# Point defects in crystals that contain silicon: computed change in volume per atom and distance to the site's neighbours

Calculated values of the change in volume per atom and distance to the site's neighbours are reported for 11 point defects in crystals that contain silicon. All calculations were performed with UPET 0.3.1 at the PET-OMat-S level.

| crystal | crystal structure | defect | change in volume (%) | mean distance to neighbours (Å) |
|---|---|---|---|---|
| Ti5SiN8 | I-4 | Al-doped, cell of 28 atoms | -1.04 | 1.88 |
| SiGeS4 | I-4 | Bi-doped, cell of 30 atoms | 5.97 | 2.64 |
| Ge2SiN4 | P2_1/m | 6.25% O | 0.57 | 1.93 |
| Si4SnC5 | Cm | B-doped, cell of 30 atoms | 1.56 | 1.95 |
| SiGeSn2 | P3m1 | 25% Bi | 4.01 | 2.98 |
| Si3GeC2 | Cm | Al-doped, cell of 24 atoms | 0.59 | 2.01 |
| Pt3IrSi3Ge | Pm | 16.7% Ga | 1.55 | 2.73 |
| Si5Ge7 | Cm | Bi-doped, cell of 36 atoms | 2.20 | 2.69 |
| Y2AlSi2 | Immm | 16.7% Ga | 1.26 | 2.57 |
| NbSi2 | P6_222 | 16.7% As | 2.03 | 2.90 |
| SiGe2SnO8 | Imm2 | Al-doped, cell of 36 atoms | -0.14 | 1.94 |

Among the crystals listed, Bi-doped SiGeS4 exhibits the largest change in volume per atom, at 5.97 %, while Al-doped Ti5SiN8 exhibits the smallest, at -1.04 %. Crystals with a larger distance to the site's neighbours tend to show a larger change in volume per atom as well. One counterexample is found in NbSi2 with 16.7% As, whose distance to the site's neighbours is larger than that of Bi-doped SiGeS4 (2.90 Å against 2.64 Å) while its change in volume per atom is smaller (2.03 % against 5.97 %).